# Table of Fermi velocity and density of states near the Fermi level for crystals of two elements

Here 14 crystals of two elements are compared by their Fermi velocity and density of states near the Fermi level, each value calculated with PBEsol as implemented in FLEUR. Before these calculations, all structures were relaxed with a different method, LDA.

| crystal | structure | mean Fermi velocity (×10⁵ m/s) | DOS within 0.2 eV of the Fermi level (states/eV per atom) |
|---|---|---|---|
| GaBi | R-3m | 12.06 | 0.53 |
| TlPb | R-3m | 11.80 | 0.44 |
| Au3Sn | P-6m2 | 11.36 | 0.31 |
| GeSn | NiAs type | 11.01 | 0.51 |
| GaBi | NiAs type | 9.11 | 0.56 |
| WP | WC type | 6.96 | 0.37 |
| Zr2Au | I4/mmm | 4.39 | 0.52 |
| TiW3 | P2/m | 4.36 | 0.85 |
| Zr2Ag | I4/mmm | 4.17 | 0.65 |
| MoC | zinc blende | 3.99 | 0.59 |
| IrMo2 | fluorite | 3.82 | 0.97 |
| PdPt | R-3m | 3.62 | 1.76 |
| YCd | CsCl type | 2.89 | 1.18 |
| Pd3Ir | P-3m1 | 2.53 | 1.63 |

Of all entries, PdPt shows the highest density of states near the Fermi level (1.76 states/eV per atom), while Au3Sn shows the lowest (0.31 states/eV per atom). If the rows are compared pairwise, the one with the higher Fermi velocity usually has the lower density of states near the Fermi level. GaBi (R-3m) runs against this trend. Its Fermi velocity is higher than that of WP (12.06 ×10⁵ m/s against 6.96 ×10⁵ m/s), yet its density of states near the Fermi level is higher (0.53 states/eV per atom against 0.37 states/eV per atom).